# A look at formation energy and Fermi velocity in crystals that contain gold

Collected below are 7 crystals that contain gold and their formation energy and Fermi velocity, each value the result of a PBEsol calculation in VASP.

| crystal | structure | formation energy (eV/atom) | mean Fermi velocity (×10⁵ m/s) |
|---|---|---|---|
| CdAu3 | Cu3Au type | -0.13 | 11.8 |
| CdAu | Pmma | -0.18 | 11.5 |
| Cu3Au | Fm-3m | 0.00 | 11.0 |
| Ag2AuGe | F-43m | 0.03 | 10.6 |
| InAu2Pd | P3m1 | -0.10 | 7.5 |
| AlAuSn2 | P-3m1 | -0.12 | 7.4 |
| GaAuTeSe | P3m1 | -0.15 | 2.9 |

Knowing the Fermi velocity of a crystal here says little about its formation energy. Ag2AuGe tops the list for formation energy with 0.03 eV/atom, while CdAu comes last with -0.18 eV/atom.